Table of surface energy and mean nearest-neighbour distance for films that contain nitrogen

The table lists the surface energy and mean nearest-neighbour distance of 8 films that contain nitrogen, which we calculate with MACE-MPA-0 in MACE 0.3.16.

```json
[
  {"crystal": "ZrV2N3(10-10)", "crystal structure": "P-3m1", "film": "10.4 Å", "surface energy (J/m²)": 1.542, "mean nearest-neighbour distance (Å)": 2.003},
  {"crystal": "NbN(10-10)", "crystal structure": "NiAs type", "film": "7.7 Å", "surface energy (J/m²)": 1.740, "mean nearest-neighbour distance (Å)": 2.175},
  {"crystal": "Sc2AlN3(100)", "crystal structure": "C2/m", "film": "13.8 Å", "surface energy (J/m²)": 2.486, "mean nearest-neighbour distance (Å)": 2.040},
  {"crystal": "HfTi2CN2(10-10)", "crystal structure": "P-3m1", "film": "5.3 Å", "surface energy (J/m²)": 2.958, "mean nearest-neighbour distance (Å)": 2.002},
  {"crystal": "ZrHfN2(11-20)", "crystal structure": "P-6m2", "film": "4.8 Å", "surface energy (J/m²)": 2.239, "mean nearest-neighbour distance (Å)": 2.123},
  {"crystal": "TaN(10-10)", "crystal structure": "P-62m", "film": "12.0 Å", "surface energy (J/m²)": 1.726, "mean nearest-neighbour distance (Å)": 2.060},
  {"crystal": "AlIn5N6(10-10)", "crystal structure": "P31m", "film": "5.3 Å", "surface energy (J/m²)": 1.467, "mean nearest-neighbour distance (Å)": 2.039},
  {"crystal": "Zr2HfN3(100)", "crystal structure": "P2_1/m", "film": "16.8 Å", "surface energy (J/m²)": 2.342, "mean nearest-neighbour distance (Å)": 2.206}
]
```

Zr2HfN3(100) has the largest mean nearest-neighbour distance in the table, 2.206 Å, and HfTi2CN2(10-10) has the smallest mean nearest-neighbour distance, 2.002 Å. Sorting by surface energy leaves the mean nearest-neighbour distance without a clear pattern.